### Point defects in crystals that contain tungsten, maximum shift of a host atom, maximum gap near the Fermi level, defect formation energy and outward shift of the neighbours

This page lists the maximum shift of a host atom, maximum gap near the Fermi level, defect formation energy and outward shift of the neighbours of 11 point defects in crystals that contain tungsten. I calculated all values with rev-vdW-DF2 in VASP.

```
crystal,crystal structure,defect,max. shift of a host atom (Å),max. gap near the Fermi level (eV),defect formation energy (eV),mean outward shift of neighbours (Å)
WMoTe3Se,P3m1,"W-on-Se antisite, cell of 24 atoms",0.17,0.27,5.278,-0.17
WMoSe3S,P3m1,"Se vacancy (site 1 of 3), cell of 23 atoms",0.06,0.28,2.879,-0.05
W3MoTe3Se5,P3m1,"Se vacancy (site 2 of 5), cell of 35 atoms",0.11,0.30,3.268,0.02
W3MoSe8,Pmm2,"W-on-Se antisite (site 2 of 4), cell of 24 atoms",0.16,0.47,5.690,-0.15
W4Te3Se5,Pm,"Se vacancy (site 1 of 5), cell of 23 atoms",0.13,0.49,3.452,-0.10
WSe2,P6_3/mmc,"W-on-Se antisite, cell of 24 atoms",0.11,0.55,7.401,-0.11
W2TeSeS2,P3m1,"Se-on-Te antisite, cell of 24 atoms",0.03,0.57,-1.031,-0.03
W2TeSe2S,P3m1,"Te-on-Se antisite (site 1 of 2), cell of 24 atoms",0.05,0.65,0.830,0.04
W2Mo2Te3Se5,Cm,"Te-on-Se antisite (site 1 of 5), cell of 24 atoms",0.08,0.74,0.755,0.05
WMoSe4,C2/m,"Mo-on-W antisite, cell of 24 atoms",0.01,0.85,-0.390,0.00
WSeS,P-6m2,"Se-on-S antisite, cell of 24 atoms",0.03,0.89,0.581,0.03
```

Maximum gap near the Fermi level ranges from 0.27 eV for the W-on-Se antisite in WMoTe3Se up to 0.89 eV for the Se-on-S antisite in WSeS. Crystals with a larger maximum shift of a host atom mostly have a smaller maximum gap near the Fermi level, though not in every case. One case against the trend: for the Se vacancy in W4Te3Se5 the maximum shift of a host atom is 0.13 Å and the maximum gap near the Fermi level is 0.49 eV, for the Se vacancy in WMoSe3S the maximum shift of a host atom is 0.06 Å and the maximum gap near the Fermi level is 0.28 eV. The larger maximum shift of a host atom here comes with the larger maximum gap near the Fermi level.

The defects are neutral, and their energies are for atoms exchanged with the pure elements.